For 13 crystals that contain germanium the table gives elastic constant C13, density and minimum optical phonon frequency, each value calculated at the SevenNet-l3i5 level with SevenNet.

\begin{tabular}{lrrrr}
\hline
crystal & structure & C13 (GPa) & density (g/cm³) & min. optical phonon at Γ (cm⁻¹) \\
\hline
Ge2SeS & R-3m & 40.21 & 4.931 & -108 \\
TiCo6SiGe5 & P6mm & 117.34 & 7.912 & -54 \\
Al2Pt9Ge & P-3m1 & 165.81 & 17.079 & -44 \\
GeSb2S4 & R-3m & 8.90 & 4.454 & 17 \\
Ge3Sb4 & P31c & 16.83 & 5.250 & 19 \\
Si8Ge3Sn & P3m1 & 43.72 & 3.486 & 47 \\
Ni3PtSi2Ge2 & P4mm & 138.62 & 8.913 & 54 \\
HfNi2PdGe2 & P4mm & 153.12 & 10.183 & 61 \\
HfZn2GeO6 & R3 & 125.23 & 7.306 & 75 \\
TaWSi3Ge & P4mm & 119.33 & 9.935 & 96 \\
RuWSi3Ge & P4mm & 169.06 & 8.810 & 104 \\
VCu2Ge & P4/mmm & 128.31 & 7.944 & 105 \\
GeCO4 & I-4 & 47.24 & 3.594 & 183 \\
\hline
\end{tabular}

RuWSi3Ge comes out with the highest elastic constant C13 in the table, 169.06 GPa, while GeSb2S4 has the lowest, 8.90 GPa. There is a tendency here: where the elastic constant C13 is higher, the density is usually higher too. The tendency does not hold for every pair. GeCO4 has the higher elastic constant C13 (47.24 GPa against 16.83 GPa for Ge3Sb4), yet its density of 3.594 g/cm³ is lower than that of Ge3Sb4, at 5.250 g/cm³. With elastic constants C13 of 165.81 GPa and 169.06 GPa, Al2Pt9Ge and RuWSi3Ge are practically level, while their densities, 17.079 g/cm³ and 8.810 g/cm³, differ clearly. The way these tables are set up, imaginary phonon frequencies appear as negative values, so a single negative entry is enough to say the structure isn't stable in this form.